The table below gives the band gaps of 10 crystals of space group Immm, calculated with LDA in Elk. These calculations start from structures that had already been relaxed with PBEsol. Mean atomic masses are derived from the formulas and are not outputs of the calculations.

```
crystal   band gap (eV)  mean atomic mass (u)
TaPd2               0.0                 131.3
Ge2SnSe3            0.0                  83.5
Zr2HfN3             0.0                  67.2
Ca2MgSe3            2.1                  56.9
TaNbV2S8            0.0                  52.7
Zr2TiN3             0.0                  45.4
Al2InN3             2.4                  35.1
Ca2MgS3             2.3                  33.4
Al2GaN3             2.5                  27.6
Ca2MgO3             4.0                  25.4
```

As a rule, the mean atomic mass is lower where the band gap is larger, though the trend is not strict. The trend does not hold for Ca2MgSe3 and Zr2TiN3. Although Ca2MgSe3 has a larger band gap (2.1 eV versus 0.0 eV), its mean atomic mass is higher, at 56.9 u compared with 45.4 u. Replacing one element by the next in its group lowers the band gap every time in this series: Ca2MgO3 4.0 eV, Ca2MgS3 2.3 eV, Ca2MgSe3 2.1 eV. LDA usually gives band gaps that are smaller than those measured.